## Calculated values of maximum shift of a host atom, defect formation energy and outward shift of the neighbours across aluminium vacancies

The table below collects the maximum shift of a host atom, defect formation energy and outward shift of the neighbours for 11 aluminium vacancies. Every value comes from a PET-OMat-S calculation carried out in UPET.

| crystal | crystal structure | defect | max. shift of a host atom (Å) | defect formation energy (eV) | mean outward shift of neighbours (Å) |
|---|---|---|---|---|---|
| AlCuSiSe4 | I-4 | Al vacancy, cell of 34 atoms | 0.5 | 3.5 | -0.4 |
| SrAl4 | I4/mmm | Al vacancy (5-fold site), cell of 44 atoms | 0.2 | 1.0 | -0.2 |
| Al2SbAs | P-4m2 | Al vacancy (next to 4 As), cell of 31 atoms | 0.1 | 3.6 | -0.1 |
| Al4AsP3 | P-43m | Al vacancy, cell of 31 atoms | 0.2 | 4.9 | -0.1 |
| Al5Ni2 | C2/m | Al vacancy (next to 8 Al and 5 Ni), cell of 27 atoms | 0.5 | 0.4 | -0.1 |
| Ta2NbAl12W | Pmmm | Al vacancy (site 2 of 6), cell of 31 atoms | 0.1 | 1.7 | 0.0 |
| NbAlCo2 | Heusler | Al vacancy, cell of 31 atoms | 0.0 | 3.4 | 0.0 |
| Al3InP4 | Amm2 | Al vacancy (site 2 of 2), cell of 31 atoms | 0.1 | 5.1 | 0.0 |
| AlIn2PN2 | Cm | Al vacancy (next to 1 N), cell of 35 atoms | 0.7 | 5.2 | 0.1 |
| Al3PN2 | P3m1 | Al vacancy (site 3 of 6), cell of 35 atoms | 0.4 | 5.1 | 0.4 |
| GaAlN2 | P-4m2 | Al vacancy, cell of 31 atoms | 0.8 | 8.2 | 0.5 |

As a rule, though not without exceptions, the crystals whose outward shift of the neighbours is larger are also those whose defect formation energy is higher. One departure from this trend is the Al vacancy in Al5Ni2: its outward shift of the neighbours of -0.1 Å is larger than that of the Al vacancy in AlCuSiSe4 (-0.4 Å), yet its defect formation energy, 0.4 eV, is lower than the 3.5 eV of the Al vacancy in AlCuSiSe4. Taken together, the 3 crystals in the table that contain nitrogen reach a mean outward shift of the neighbours of 0.3 Å, while the others average -0.1 Å. The outward shift of the neighbours is largest for the Al vacancy in GaAlN2, with 0.5 Å, and smallest for the Al vacancy in AlCuSiSe4, with -0.4 Å. Every defect is treated as neutral, and its energy is given for the exchange of atoms with the pure elements.